## Results for crystals that contain gallium: volume per atom and density

For 10 crystals that contain gallium, the volume per atom and density were calculated in UPET at the PET-MAD-S 1.6+D3(BJ) level and are listed in the table. Only the mean atomic mass is not a calculated value. It is derived from the formula.

| crystal | volume per atom (Å³) | density (g/cm³) | mean atomic mass (u) |
|---|---|---|---|
| Ga2TeSe (P6_3mc) | 27.262 | 5.3 | 86.5 |
| Al2GaP3 (I-4m2) | 20.146 | 3.0 | 36.1 |
| GaS (P6_3/mmc) | 21.400 | 3.9 | 50.9 |
| GaIn5N6 (P31m) | 14.639 | 6.9 | 60.7 |
| InGaZnO4 (R3m) | 11.540 | 6.5 | 44.8 |
| Al2GaIn3N6 (P3m1) | 12.955 | 5.9 | 46.0 |
| LiGaO2 (P6_3/mmc) | 10.624 | 4.2 | 27.2 |
| Ga3In2N5 (C2) | 12.794 | 6.6 | 50.9 |
| YAlGa2N4 (Pm) | 12.542 | 5.2 | 38.9 |
| Ga3SbP2 (I-4m2) | 22.504 | 4.8 | 65.5 |

The mean atomic mass mostly follows the volume per atom. A crystal whose volume per atom is larger usually also has a higher mean atomic mass. Al2GaP3 and Ga3In2N5 break the pattern. Al2GaP3 has the larger volume per atom, 20.146 Å³ to 12.794 Å³, but its mean atomic mass is lower, 36.1 u to 50.9 u. Crystals that contain indium (4 of them) average 12.982 Å³ in volume per atom, compared with 19.080 Å³ for the remaining entries. At the two ends of the volume per atom range are Ga2TeSe, with 27.262 Å³, and LiGaO2, with 10.624 Å³.